Here we look at 6 films with (11-20) faces that contain nickel. Their mean nearest-neighbour distance and maximum atomic spin moment, given in the table, come from calculations with PBEsol carried out in GPAW 26.7.0.

| crystal | crystal structure | film | mean nearest-neighbour distance (Å) | max. spin moment of an atom (μB) |
|---|---|---|---|---|
| NiCu(11-20) | R-3m | 6.2 Å | 2.3939 | 0.5 |
| CrNiAs2(11-20) | – | 7 Å, Cr at the surface | 2.3937 | 1.1 |
| Mg3Zn5Ni2O10(11-20) | – | 8 Å, Ni at the surface | 2.0148 | 1.4 |
| FeNiAs2(11-20) | – | 7 Å, Fe at the surface | 2.3471 | 1.5 |
| CoNi(11-20) | R-3m | 4.9 Å | 2.3670 | 1.9 |
| FeNi(11-20) | WC type | 7.4 Å | 2.4206 | 2.9 |

No clear connection between the mean nearest-neighbour distance and the maximum atomic spin moment can be read from these values. The mean nearest-neighbour distance is largest for FeNi(11-20), at 2.4206 Å, and smallest for Mg3Zn5Ni2O10(11-20), at 2.0148 Å.